Calculated band gap and formation energy across crystals of space group Cm that contain sulfur

Calculations with rev-vdW-DF2 in Quantum ESPRESSO 7.5 supplied the band gap and formation energy shown here for 19 crystals of space group Cm that contain sulfur. Unlike the other columns, the mean atomic mass comes directly from the formula, not from calculation.

```
crystal	band gap (eV)	formation energy (eV/atom)	mean atomic mass (u)
Ta2W2Te7S	0.000	-0.248	137.90
Bi3SbS8	0.994	-0.397	83.77
WMoTeS3	0.646	-0.763	83.93
WSeS	0.976	-0.758	98.29
Ge8Se7S	0.741	-0.254	72.87
Nb3WTeSe4S3	0.000	-0.857	83.52
Sn8Se5S3	0.747	-0.528	90.04
PtSn2Se5S	0.449	-0.371	95.49
Hf2MoTe3S3	0.000	-0.945	103.55
ReMoS4	0.000	-0.743	68.40
W2Mo2Te7S	0.546	-0.212	123.74
GeTe3S	0.000	-0.010	97.50
ZrHfSe3S	0.354	-1.458	89.78
W2Mo2Te6SeS	0.472	-0.256	119.68
TiPtSe2S2	0.221	-0.827	77.50
BiSb3S8	0.927	-0.352	69.23
Al3AsSeS2	0.000	-0.422	42.71
MoSnSe2S2	0.000	-0.375	72.79
In8Se5S3	0.297	-0.528	88.10
```

Close in formation energy, at -0.371 eV/atom and -0.375 eV/atom, the crystals PtSn2Se5S and MoSnSe2S2 still differ markedly in band gap, with 0.449 eV and 0.000 eV. In this set, knowing the formation energy of a crystal says little about its band gap.